**Calculated net spin moments per atom of crystals that contain cobalt**

What follows is a table of net spin moments per atom for 12 crystals that contain cobalt, computed with VASP at the r2SCAN+rVV10 level. Structural relaxation was done in a separate, earlier step with PBE, and the values here were computed on the resulting structures. The column with the mean atomic mass is taken from the formula of each crystal rather than from the calculations.

| crystal | net moment per atom (μB) | mean atomic mass (u) |
|---|---|---|
| KCo2Hg9 (P6/mmm) | 0.301 | 164 |
| CoNi2Pt (P2/m) | 0.961 | 93 |
| HfCoSi (half-Heusler) | 0.333 | 89 |
| Mn2CoAuP2 (Pmn2_1) | 1.330 | 71 |
| CoAs (Pnma) | 0.165 | 67 |
| Co2Ge (Pnma) | 0.580 | 63 |
| Fe2Co3Ni3 (P-4m2) | 1.625 | 58 |
| Fe3Co2Ni (Cmmm) | 2.225 | 57 |
| Fe4Co (I4/mmm) | 2.489 | 56 |
| ScMnCo (Amm2) | 1.035 | 53 |
| Ti3Co3Si2Ge (P-6) | 0.154 | 50 |
| Al5CoNi3Ru (Amm2) | 0.152 | 47 |

There is no evident connection between the net spin moment per atom and the mean atomic mass of the crystals listed here. The net spin moment per atom is largest for Fe4Co, with 2.489 μB, and smallest for Al5CoNi3Ru, with 0.152 μB. Averaged over the 3 crystals that contain iron, the net spin moment per atom is 2.113 μB. For the remaining crystals the mean is 0.557 μB.